Listed here are 7 films with (11-20) faces that contain carbon, each with its ionisation energy, band gap and electron affinity as calculated in CP2K 2026.2 at the PBE level. The geometries were taken from an earlier relaxation with PBEsol.

<table>
<tr><th>crystal</th><th>crystal structure</th><th>film</th><th>ionisation energy (eV)</th><th>band gap (eV)</th><th>electron affinity (eV)</th></tr>
<tr><td>SiGe5C2(11-20)</td><td>P3m1</td><td>7.2 Å</td><td>4.593</td><td>0.33</td><td>4.3</td></tr>
<tr><td>VGaC2(11-20)</td><td>P6_3mc</td><td>8.2 Å</td><td>4.425</td><td>0.54</td><td>3.9</td></tr>
<tr><td>VAlC2(11-20)</td><td>R3m</td><td>8.1 Å</td><td>4.541</td><td>0.66</td><td>3.9</td></tr>
<tr><td>ScAlTeC(11-20)</td><td>R3m</td><td>11.4 Å</td><td>4.378</td><td>0.57</td><td>3.8</td></tr>
<tr><td>TiSiC2(11-20)</td><td>P6_3mc</td><td>8.1 Å</td><td>4.322</td><td>0.62</td><td>3.7</td></tr>
<tr><td>HfSiC2(11-20)</td><td>R3m</td><td>8.2 Å</td><td>3.768</td><td>0.75</td><td>3.0</td></tr>
<tr><td>SnC(11-20)</td><td>wurtzite</td><td>7.1 Å, H-capped</td><td>4.583</td><td>2.87</td><td>1.7</td></tr>
</table>

The band gap and the electron affinity broadly move in opposite directions here, with a larger band gap typically paired with a smaller electron affinity. VAlC2(11-20) and ScAlTeC(11-20) break the pattern: VAlC2(11-20) has the larger band gap of the two (0.66 eV versus 0.57 eV), and still its electron affinity (3.9 eV) is larger than that of ScAlTeC(11-20) (3.8 eV). Looking at the band gap, the values span from 0.33 eV for SiGe5C2(11-20) to 2.87 eV for SnC(11-20).